# Minimum direct gap and mean nearest-neighbour distance across films that contain sodium

This brief covers 11 films that contain sodium. For each, it gives minimum direct gap and mean nearest-neighbour distance. The values come from PBEsol calculations run in the unnamed code.

```
crystal	crystal structure	film	minimum direct gap (eV)	mean nearest-neighbour distance (Å)
Na3I2Br(11-20)	P-6m2	8.6 Å	3.62	2.966
KNa2Cl3(010)	Immm	11.8 Å	4.94	2.843
Na3SbSe4(001)	I-43m	7.4 Å	1.59	2.678
KNa2SbS4(001)	I-42m	3.9 Å	2.47	2.583
NaLi2Sc3N3Cl3(010)	Cm	15.0 Å	2.93	2.186
NaScZn4N4(100)	P2/m	11.5 Å	0.80	2.043
Na2HfZnO4(010)	C2/m	4.7 Å	1.33	2.038
NaTaO3(11-20)	R3c	5.5 Å	3.96	1.975
NaAlO2(11-20)	R-3m	5.7 Å	3.65	1.931
NaLi9O5(311)	–	14 Å, Na at the surface	1.66	1.919
Na5LiC6(010)	Imm2	6.1 Å	3.47	1.864
```

The minimum direct gap spans from 0.80 eV for NaScZn4N4(100) to 4.94 eV for KNa2Cl3(010). There is no clear pattern between the minimum direct gap and the mean nearest-neighbour distance in this data. Compare Na3I2Br(11-20) and NaAlO2(11-20). Their minimum direct gaps are 3.62 eV and 3.65 eV, nearly equal. Their mean nearest-neighbour distances are 2.966 Å and 1.931 Å, clearly apart.